The table lists the maximum gap near the Fermi level and maximum atomic spin moment of 12 point defects in crystals that contain aluminium. All values were calculated with PBE in SIESTA. Before these calculations, the structures had been relaxed with a different method, PBEsol.

| crystal | crystal structure | defect | max. gap near the Fermi level (eV) | max. spin moment of an atom (μB) |
|---|---|---|---|---|
| VAlSe4 | I-4 | V-on-Al antisite, +1.2% biaxial strain in the (001) plane, cell of 30 atoms | 0.227 | 1.02 |
| AlAgO2 | P6_3/mmc | 12.5% Hg, +1% biaxial strain in the (0001) plane | 0.585 | 0.19 |
| AlGaIn2O6 | P-6m2 | Pb-doped, cell of 30 atoms | 0.874 | 0.22 |
| Al2O3 | R-3c | 8.33% P | 1.617 | 0.56 |
| LiAlO2 | P4_12_12 | Al interstitial, cell of 33 atoms | 1.690 | 0.22 |
| Sc2AlGaN4 | I-4 | 10% Pb | 1.788 | 0.16 |
| ScAl2InN4 | P2/m | Sc vacancy, cell of 31 atoms | 1.967 | 0.13 |
| NaAlH2CO5 | Imma | P-doped, cell of 40 atoms | 2.437 | 0.69 |
| Al2CdS4 | I-4 | Al vacancy (site 2 of 2), cell of 34 atoms | 2.474 | 0.59 |
| Li4TaAlO6 | Amm2 | Al-on-Li antisite (5-fold site), cell of 36 atoms | 3.233 | 0.64 |
| LaYAl2O6 | R32 | Hf-doped, cell of 40 atoms | 4.357 | 0.40 |
| ScAl3O6 | R3 | F-doped, cell of 40 atoms | 5.082 | 0.26 |

In the table, the maximum gap near the Fermi level ranges from 0.227 eV for the V-on-Al antisite in VAlSe4 to 5.082 eV for F-doped ScAl3O6. So F-doped ScAl3O6 has the largest maximum gap near the Fermi level and the V-on-Al antisite in VAlSe4 the smallest maximum gap near the Fermi level. We see no clear link between the maximum atomic spin moment and the maximum gap near the Fermi level here.